All values below come from PBEsol calculations in GPAW and give the minimum direct gap, electron affinity and ionisation energy of 8 films with (100) faces. The geometries are those relaxed beforehand with PBE.

<table>
<tr><th>crystal</th><th>crystal structure</th><th>film</th><th>minimum direct gap (eV)</th><th>electron affinity (eV)</th><th>ionisation energy (eV)</th></tr>
<tr><td>Al2O3(100)</td><td>C2/m</td><td>5.8 Å</td><td>4.20</td><td>2.871</td><td>7.0</td></tr>
<tr><td>Na2MgZnSb2(100)</td><td>–</td><td>9 Å, Mg at the surface</td><td>0.31</td><td>3.203</td><td>3.5</td></tr>
<tr><td>ZrGeO4(100)</td><td>I-4m2</td><td>7.7 Å</td><td>2.93</td><td>3.990</td><td>6.6</td></tr>
<tr><td>TiSnPb2O6(100)</td><td>I4/m</td><td>11.4 Å</td><td>2.02</td><td>4.008</td><td>5.9</td></tr>
<tr><td>Al6Ga4As5P5(100)</td><td>–</td><td>8 Å, P at the surface</td><td>1.21</td><td>4.221</td><td>5.4</td></tr>
<tr><td>ZnGeN2(100)</td><td>Pna2_1</td><td>8.3 Å</td><td>1.18</td><td>4.491</td><td>5.6</td></tr>
<tr><td>SiGeO4(100)</td><td>P-42_1m</td><td>6.5 Å</td><td>2.85</td><td>5.607</td><td>8.5</td></tr>
<tr><td>TiSiO4(100)</td><td>Cmmm</td><td>12.6 Å</td><td>1.23</td><td>6.391</td><td>7.6</td></tr>
</table>

At the top in minimum direct gap stands Al2O3(100) with 4.20 eV, at the bottom Na2MgZnSb2(100) with 0.31 eV. Sorting by ionisation energy roughly sorts by minimum direct gap too: the higher the ionisation energy, the larger the minimum direct gap, on the whole.

Not every pair follows the rule. The ionisation energy of SiGeO4(100) is higher than that of Al2O3(100), 8.5 eV against 7.0 eV, yet its minimum direct gap, 2.85 eV, is smaller than that of Al2O3(100), 4.20 eV. Splitting the table gives a mean minimum direct gap of 2.65 eV for the 5 crystals that contain oxygen and 0.90 eV for the rest.